### Calculated minimum direct gap, mean nearest-neighbour distance and density of crystals of space group P4/mmm

We calculated the minimum direct gap, mean nearest-neighbour distance and density of 12 crystals of space group P4/mmm with WC, using SIESTA, and collected the results in the table below.

| crystal | minimum direct gap (eV) | mean nearest-neighbour distance (Å) | density (g/cm³) |
|---|---|---|---|
| KNaCl2 | 4.82 | 2.991 | 2.061 |
| CsKICl | 4.22 | 3.429 | 3.073 |
| SrCdF4 | 4.22 | 2.393 | 5.247 |
| ZrGe2SnO6 | 1.54 | 2.190 | 5.559 |
| NaTi2BiO6 | 2.29 | 2.080 | 6.061 |
| Sr2ZrPbO6 | 1.79 | 2.248 | 6.405 |
| Ba3Ti2SnO9 | 1.98 | 2.160 | 6.463 |
| NaSn2BiO6 | 2.07 | 2.193 | 6.937 |
| BaZr2PbO6 | 3.38 | 2.250 | 7.158 |
| BaTi2PbO6 | 1.93 | 2.132 | 7.218 |
| Ba2HfPbO6 | 1.28 | 2.258 | 8.293 |
| HfTiPb2O6 | 1.65 | 2.144 | 9.322 |

There is a tendency for a higher density to come with a smaller minimum direct gap, with some exceptions. For BaZr2PbO6 against ZrGe2SnO6 it works the other way: the higher density belongs to BaZr2PbO6 (7.158 g/cm³ against 5.559 g/cm³), but the minimum direct gap of BaZr2PbO6 is larger (3.38 eV against 1.54 eV). The density barely differs between BaZr2PbO6 (7.158 g/cm³) and BaTi2PbO6 (7.218 g/cm³), yet the minimum direct gap is 3.38 eV for the first and 1.93 eV for the second.